Crystals of space group P-42m that contain nitrogen: formation energy, density of states near the Fermi level and lattice parameter a

10 crystals of space group P-42m that contain nitrogen with their formation energy, density of states near the Fermi level and lattice parameter a, calculated with PBEsol in VASP.

| crystal | formation energy (eV/atom) | DOS within 0.2 eV of the Fermi level (states/eV per atom) | a (Å) |
|---|---|---|---|
| Co8SiN | 0.278 | 1.04 | 3.40 |
| Co8GeN | 0.290 | 1.07 | 3.41 |
| Co8PN | 0.226 | 1.08 | 3.44 |
| Co8BN | 0.366 | 1.03 | 3.80 |
| Al2GaAsN4 | -0.538 | 0.19 | 4.54 |
| AlGa2AsN4 | -0.324 | 0.16 | 4.60 |
| Al2GaSbN4 | -0.485 | 0.30 | 4.63 |
| AlGa2SbN4 | -0.279 | 0.28 | 4.69 |
| Al4SbAsN2 | -0.483 | 0.27 | 4.77 |
| Al4AsPN2 | -0.680 | 0.16 | 4.94 |

Formation energy and density of states near the Fermi level tend to rise together in this table. An exception is Co8BN: its formation energy is higher than that of Co8PN (0.366 eV/atom against 0.226 eV/atom), yet its density of states near the Fermi level is lower (1.03 states/eV per atom against 1.08 states/eV per atom). Averaged over the 4 crystals that contain cobalt, density of states near the Fermi level is 1.06 states/eV per atom. The remaining crystals average 0.23 states/eV per atom.